The defect formation energy, maximum shift of a host atom and outward shift of the neighbours in this table were calculated for 8 palladium vacancies with PBE. The calculations were run in VASP 6.6.1.

| crystal | crystal structure | defect | defect formation energy (eV) | max. shift of a host atom (Å) | mean outward shift of neighbours (Å) |
|---|---|---|---|---|---|
| NiPdAs | P-62m | Pd vacancy, cell of 26 atoms | 0.3 | 0.19 | −0.01 |
| PdPt | P4/mmm | Pd vacancy, −0.75% biaxial strain in the (001) plane, cell of 31 atoms | 0.9 | 0.09 | −0.06 |
| LaPd5 | P6/mmm | Pd vacancy (6-fold site), cell of 35 atoms | 1.0 | 0.16 | −0.08 |
| PdIr2 | I4/mmm | Pd vacancy, cell of 26 atoms | 1.6 | 0.12 | −0.04 |
| PdPt2IrSi4 | Pm | Pd vacancy, +2% biaxial strain in the (001) plane, cell of 31 atoms | 2.2 | 0.19 | −0.08 |
| PdS | P4_2/m | Pd vacancy (site 2 of 3), cell of 31 atoms | 2.2 | 0.06 | 0.04 |
| Li2AlPd | F-43m | Pd vacancy, cell of 31 atoms | 2.3 | 0.19 | −0.04 |
| HfPdSi | Pnma | Pd vacancy, cell of 23 atoms | 2.7 | 0.10 | −0.03 |

For the crystals listed, the defect formation energy and the outward shift of the neighbours appear to be unrelated in any clear way. Of all entries, the Pd vacancy in NiPdAs has the lowest defect formation energy at 0.3 eV, and the Pd vacancy in HfPdSi the highest at 2.7 eV.